This exercise uses calculated data for 11 crystals that contain zirconium. The table gives density and formation energy, obtained with r2SCAN in VASP. The mean atomic mass is not a calculated result. It follows directly from the chemical formula.

```
crystal	structure	density (g/cm³)	formation energy (eV/atom)	mean atomic mass (u)
MgZr2ZnO6	Cm	5.552	-3.0857	37
Zr2Al3C4	P6_3/mmc	4.796	-0.6748	35
Zr6In2Ni	P-62m	7.128	-0.3300	93
ZrGeSn2Se4S4	C2	3.899	-0.6130	70
ZrPd4Si	P-6	9.664	-0.6316	91
ZrRe2	P6_3/mmc	14.799	-0.4294	155
Mg2ZrSnO6	Fm-3m	4.488	-2.2512	35
Zr2HfTa5Si4	Cmm2	11.224	-0.6610	115
ZrHfN2	R3m	8.291	-1.6924	74
Zr2HfTiS2O6	C2	4.751	-2.9306	47
Zr3SiO8	P-43m	5.604	-3.5840	36
```

There is a general trend between the mean atomic mass and the density. It is not strict, but a higher mean atomic mass mostly means a higher density. An exception to the trend: ZrGeSn2Se4S4 has a higher mean atomic mass than Zr2Al3C4 (70 u against 35 u), but a lower density (3.899 g/cm³ against 4.796 g/cm³). The density of a crystal is its mean atomic mass divided by its volume per atom. For ZrGeSn2Se4S4 the mean atomic mass is the larger one. Its volume per atom, however, is 30.00 Å³, compared with 11.98 Å³ for Zr2Al3C4. This larger volume makes ZrGeSn2Se4S4 the less dense of the two. We now average the density over two groups. For the 4 crystals that contain oxygen, the mean is 5.099 g/cm³. For all others it is 8.543 g/cm³.

These results do not show which crystals can actually be made. Some of the crystals are known only from calculations.